For 11 films with (11-20) faces, surface energy and mean nearest-neighbour distance were calculated with r2SCAN using GPAW. The results are tabulated below.

| crystal | crystal structure | film | surface energy (J/m²) | mean nearest-neighbour distance (Å) |
|---|---|---|---|---|
| SnPb2Te2Se(11-20) | P-3m1 | 6.6 Å | 0.495 | 3.035 |
| In2AsP(11-20) | R3m | 6.3 Å | 0.680 | 2.560 |
| GaAlAs2(11-20) | P3m1 | 8.0 Å | 0.701 | 2.424 |
| BaAgAs(11-20) | P6_3/mmc | 9.0 Å | 0.768 | 2.808 |
| AlAs(11-20) | wurtzite | 14.0 Å | 0.781 | 2.436 |
| NaBeAs(11-20) | P6_3/mmc | 3.8 Å | 0.800 | 2.318 |
| NbS(11-20) | WC type | 8.2 Å | 1.389 | 2.486 |
| Al4CuRu(11-20) | R-3m | 8.1 Å | 1.461 | 2.457 |
| HfSiC2(11-20) | P3m1 | 5.0 Å | 1.829 | 1.910 |
| B3AsP2(11-20) | P3m1 | 4.9 Å | 1.897 | 1.945 |
| AlB2(11-20) | P6/mmm | 4.5 Å | 2.285 | 1.905 |

A higher surface energy generally goes with a smaller mean nearest-neighbour distance in this set. One exception is NbS(11-20) compared with GaAlAs2(11-20): its surface energy is higher (1.389 J/m² against 0.701 J/m²), but its mean nearest-neighbour distance is larger (2.486 Å against 2.424 Å). Al4CuRu(11-20) is a further exception: its surface energy is higher than that of NaBeAs(11-20) (1.461 J/m² against 0.800 J/m²), yet its mean nearest-neighbour distance is larger (2.457 Å against 2.318 Å).